**Interlayer binding energy and minimum direct gap of sheets that contain sulfur**

This table gives calculated interlayer binding energy and minimum direct gap for 12 sheets that contain sulfur. The calculations used PBE+D3(BJ) and were run in VASP 6.6.1.

```
crystal                           form  binding energy of the two layers (J/m²)  minimum direct gap (eV)
BiSbS3          turned 180°, S over Bi                                     0.34                     0.67
PtSeS               parallel, S over S                                     0.55                     0.90
AlInCdS4            parallel, S over S                                     0.17                     0.91
GaSbSe2S          parallel, Se over Se                                     0.36                     0.98
MoSeS           turned 180°, S over Mo                                     0.52                     1.07
SnSeS            turned 180°, S over S                                     0.32                     1.08
GaInSeS     parallel, Se over a hollow                                     0.29                     1.14
WSeS      turned 180°, S over a hollow                                     0.50                     1.19
In2SeS         turned 180°, Se over In                                     0.28                     1.25
GaInS2     parallel, S over a deeper S                                     0.28                     1.39
HfSeS              parallel, S over Se                                     0.27                     1.54
WS2                 parallel, S over W                                     0.53                     1.85
```

The minimum direct gap does not follow the interlayer binding energy in any clear way. Compare MoSeS and WS2. Their interlayer binding energy is nearly equal, 0.52 J/m² and 0.53 J/m², while their minimum direct gap clearly differs, 1.07 eV and 1.85 eV. The minimum direct gap is largest for WS2 (1.85 eV) and smallest for BiSbS3 (0.67 eV).